### Calculated ionisation energy, minimum direct gap and electron affinity for films with (0001) faces

For 10 films with (0001) faces we calculated the ionisation energy, minimum direct gap and electron affinity with r2SCAN in VASP, and the table collects those values.

| crystal | crystal structure | film | ionisation energy (eV) | minimum direct gap (eV) | electron affinity (eV) |
|---|---|---|---|---|---|
| C(0001) | P6_3/mmc | 8.3 Å, H-capped | 3.57 | 3.11 | 0.45 |
| LaOF(0001) | R-3m | 6.7 Å | 5.78 | 5.07 | 1.08 |
| La2O3(0001) | P-3m1 | 18.1 Å | 5.70 | 4.45 | 1.33 |
| MgTiO3(0001) | R-3 | 9.2 Å | 6.04 | 4.16 | 1.91 |
| LaCl3(0001) | P6_3/m | 6.6 Å | 7.17 | 4.07 | 3.14 |
| SiGe(0001) | P-6m2 | 19.3 Å, H-capped | 4.41 | 0.96 | 3.64 |
| Ge(0001) | P6_3/mmc | 13.4 Å, H-capped | 4.42 | 0.54 | 3.88 |
| Sn(0001) | P6_3/mmc | 15.1 Å, H-capped | 4.59 | 0.17 | 4.42 |
| In2O3(0001) | R-3c | 9.7 Å | 6.54 | 1.92 | 4.62 |
| Si2Ge2F(0001) | – | 13 Å, H-capped, F at the surface | 7.46 | 0.88 | 6.71 |

For minimum direct gap, the two ends are LaOF(0001) at 5.07 eV and Sn(0001) at 0.17 eV. There's a tendency here in the other direction. Where the minimum direct gap is larger, the electron affinity is usually smaller. If you compare La2O3(0001) with C(0001), it goes against the trend. La2O3(0001) has the larger minimum direct gap (4.45 eV against 3.11 eV), and still its electron affinity (1.33 eV) is larger than that of C(0001) (0.45 eV). The 3 crystals that contain lanthanum have a mean minimum direct gap of 4.53 eV, and the rest have one of 1.68 eV.